Using MACE with MACE-MPA-0, we calculated the formation energy and mean nearest-neighbour distance of 17 crystals that contain oxygen. Here are the numbers. The mean atomic mass in the table comes straight from the formula, not from the calculations.

```json
[
  {"crystal": "Ca4P2O", "structure": "I4/mmm", "formation energy (eV/atom)": -1.71, "mean nearest-neighbour distance (Å)": 2.5467, "mean atomic mass (u)": 34.04},
  {"crystal": "Mg3Sn2As2O2", "structure": "I4/mmm", "formation energy (eV/atom)": -0.95, "mean nearest-neighbour distance (Å)": 2.4661, "mean atomic mass (u)": 54.69},
  {"crystal": "Hf3GeO8", "structure": "Pm-3m", "formation energy (eV/atom)": -3.00, "mean nearest-neighbour distance (Å)": 2.1423, "mean atomic mass (u)": 61.34},
  {"crystal": "Sr2MgReO6", "structure": "Fm-3m", "formation energy (eV/atom)": -2.61, "mean nearest-neighbour distance (Å)": 2.1257, "mean atomic mass (u)": 48.17},
  {"crystal": "K2TaNbO6", "structure": "Cm", "formation energy (eV/atom)": -2.71, "mean nearest-neighbour distance (Å)": 2.1045, "mean atomic mass (u)": 44.80},
  {"crystal": "TiSnPb2O6", "structure": "R3m", "formation energy (eV/atom)": -1.99, "mean nearest-neighbour distance (Å)": 2.0894, "mean atomic mass (u)": 67.70},
  {"crystal": "MgGeO2", "structure": "Amm2", "formation energy (eV/atom)": -1.86, "mean nearest-neighbour distance (Å)": 2.0864, "mean atomic mass (u)": 32.23},
  {"crystal": "LiOsGe2O6", "structure": "Fm-3m", "formation energy (eV/atom)": -1.01, "mean nearest-neighbour distance (Å)": 2.0699, "mean atomic mass (u)": 43.84},
  {"crystal": "ZrHf2SnO8", "structure": "I-42m", "formation energy (eV/atom)": -3.13, "mean nearest-neighbour distance (Å)": 2.0499, "mean atomic mass (u)": 57.91},
  {"crystal": "La2MgGeO6", "structure": "R-3", "formation energy (eV/atom)": -3.00, "mean nearest-neighbour distance (Å)": 2.0371, "mean atomic mass (u)": 47.07},
  {"crystal": "AuO", "structure": "C2/c", "formation energy (eV/atom)": -0.17, "mean nearest-neighbour distance (Å)": 2.0368, "mean atomic mass (u)": 106.48},
  {"crystal": "K2ZrAl2O6", "structure": "R-3m", "formation energy (eV/atom)": -2.69, "mean nearest-neighbour distance (Å)": 1.9574, "mean atomic mass (u)": 29.03},
  {"crystal": "LaTa2AlO8", "structure": "C2", "formation energy (eV/atom)": -3.12, "mean nearest-neighbour distance (Å)": 1.9333, "mean atomic mass (u)": 54.65},
  {"crystal": "Li2CdSiO4", "structure": "C2/m", "formation energy (eV/atom)": -2.08, "mean nearest-neighbour distance (Å)": 1.9215, "mean atomic mass (u)": 27.30},
  {"crystal": "ZrHfSi2O8", "structure": "Pmmm", "formation energy (eV/atom)": -2.91, "mean nearest-neighbour distance (Å)": 1.9013, "mean atomic mass (u)": 37.82},
  {"crystal": "Li2GaInO4", "structure": "P-6m2", "formation energy (eV/atom)": -1.79, "mean nearest-neighbour distance (Å)": 1.8793, "mean atomic mass (u)": 32.80},
  {"crystal": "LiPO3", "structure": "R-3c", "formation energy (eV/atom)": -2.17, "mean nearest-neighbour distance (Å)": 1.6350, "mean atomic mass (u)": 17.18}
]
```

Of all the crystals listed, AuO has the highest formation energy at -0.17 eV/atom, while ZrHf2SnO8 has the lowest at -3.13 eV/atom. The formation energy and the mean nearest-neighbour distance appear unrelated in this table, at least in any clear way. On average, the formation energy is -3.01 eV/atom for the 3 crystals that contain hafnium and -1.99 eV/atom for all others.